**Crystals of three elements: elastic constant C13 and Young's modulus**

The table holds the elastic constant C13 and Young's modulus of 18 crystals of three elements. All values are my own calculations with PET-OMAD-S, run in UPET.

| crystal | structure | C13 (GPa) | Young's modulus (GPa) |
|---|---|---|---|
| Ba5Ge3H | I4/mcm | 18.55 | 27.59 |
| BaMg2Si2 | I4/mmm | 24.67 | 95.37 |
| TlCu2Se2 | I4/mmm | 31.41 | 46.18 |
| Al5BiSb4 | I-4m2 | 36.84 | 70.99 |
| TlCuTe2 | I-42d | 38.77 | 41.69 |
| SrCd2Ge2 | I4/mmm | 41.68 | 46.63 |
| MgHgSe2 | P-4m2 | 42.34 | 36.58 |
| CaZn2Ge2 | P4/nmm | 42.56 | 50.37 |
| GaInAs2 | P-4m2 | 44.81 | 74.97 |
| InBSb2 | R3m | 48.39 | 59.73 |
| LaZn3Si2 | P6/mmm | 56.70 | 72.43 |
| Ga2AsN | P-4m2 | 65.26 | 154.62 |
| ZrTaC2 | P4/mmm | 97.61 | 402.67 |
| LaSc2N3 | P-3m1 | 108.74 | 199.41 |
| GeSnO4 | I4_1/a | 122.26 | 144.98 |
| Zr5MoN6 | P-6m2 | 158.51 | 329.63 |
| WMo3N4 | P-6m2 | 230.15 | 496.97 |
| WMo3N4 | P-3m1 | 241.55 | 463.22 |

In this set the elastic constant C13 is lowest for Ba5Ge3H (18.55 GPa) and highest for WMo3N4 (P-3m1) (241.55 GPa). Crystals with a higher elastic constant C13 mostly have a higher Young's modulus as well, though not without exceptions. MgHgSe2 does not fit this: its elastic constant C13 is higher than that of BaMg2Si2 (42.34 GPa against 24.67 GPa), yet its Young's modulus is lower (36.58 GPa against 95.37 GPa). Mean elastic constant C13: 210.07 GPa over the 3 crystals that contain molybdenum, 54.71 GPa over the rest.